### Crystals of four elements compared by effective hole mass, effective electron mass and band gap

VASP 6.6.1 calculations with LAK give the effective hole mass, effective electron mass and band gap of the 9 crystals of four elements listed here.

```
crystal,structure,hole mass (mₑ),electron mass (mₑ),band gap (eV)
MgZnGe2As4,I-4,0.160,0.1,0.906
In3BAs2P2,Pmm2,0.118,0.1,0.468
Al5Ga2In3As10,Pm,0.214,0.1,1.223
GaAgSeS,I2_12_12_1,0.549,0.2,1.523
CsRbPb2Br6,P4/mmm,0.215,0.3,2.398
HfSi2SnO8,Immm,1.577,0.4,3.602
HfTiSn2O8,C2/m,1.724,0.7,2.695
HfTi2SiO8,Pmmm,2.355,1.1,1.768
SrTiAl2O6,R32,1.381,1.3,2.041
```

The band gap is largest for HfSi2SnO8, at 3.602 eV, and smallest for In3BAs2P2, at 0.468 eV. Effective hole mass and band gap tend to increase together across the table. An exception is HfTi2SiO8: its effective hole mass is larger than that of CsRbPb2Br6 (2.355 mₑ against 0.215 mₑ), yet its band gap is smaller (1.768 eV against 2.398 eV).